# A look at density, volume per atom, effective electron mass and static permittivity across crystals that contain rubidium

Below you'll find the density, volume per atom, effective electron mass and static permittivity of 19 crystals that contain rubidium. Everything was calculated in the unnamed code at the r2SCAN level.

```
crystal         structure  density (g/cm³)  volume per atom (Å³)  electron mass (mₑ)  static relative permittivity
RbI             rock salt             3.48                50.655               0.348                             5
RbBr            rock salt             3.31                41.526               0.387                             5
RbNaSe       half-Heusler             2.89                35.893               0.304                             8
RbLiSe       half-Heusler             2.85                33.327               0.326                            14
Cs3RbH4             Pm-3m             3.24                31.319               0.500                            10
CsRbSnCl6           F-43m             3.31                30.691               0.569                             6
Rb2SnCl6            Fm-3m             3.16                29.299               0.526                             6
CsRb3H4             Pm-3m             2.85                28.641               0.494                             9
RbInS2             I4/mcm             3.97                27.677               0.306                             8
Cs3RbF4             Pm-3m             4.45                26.121               0.438                            10
CsRb3F4             Pm-3m             4.07                23.748               0.466                             7
Rb2IBrO6              R3m             4.26                18.468               0.638                             7
RbBF4                Cmcm             2.65                18.008               0.630                             4
RbBiF6                R-3             5.07                16.729               1.162                             5
RbSbF6                R-3             4.14                16.120               0.824                             5
RbAsF6                R-3             3.79                15.034               0.863                             5
RbKNb2O6              R3m             5.05                13.354               0.939                            25
Rb2KTa2NbO9          P3m1             6.79                13.188               0.658                            44
Rb2KTa3O9            P3m1             7.60                13.068               0.531                            80
```

- Effective electron mass and volume per atom mostly pull in opposite directions in this table.
- It doesn't hold for CsRbSnCl6 compared with CsRb3F4. Its effective electron mass is larger (0.569 mₑ against 0.466 mₑ), yet its volume per atom, at 30.691 Å³, is larger than that of CsRb3F4, at 23.748 Å³.
- Rb2SnCl6 and Rb2KTa3O9 have nearly the same effective electron mass, 0.526 mₑ and 0.531 mₑ, but their volume per atom differs clearly: 29.299 Å³ against 13.068 Å³.
- The series RbAsF6 0.863 mₑ, RbSbF6 0.824 mₑ, RbBiF6 1.162 mₑ changes just one element down the group, yet effective electron mass has no consistent direction.
- The largest effective electron mass in the table belongs to RbBiF6, at 1.162 mₑ, and the smallest to RbNaSe, at 0.304 mₑ.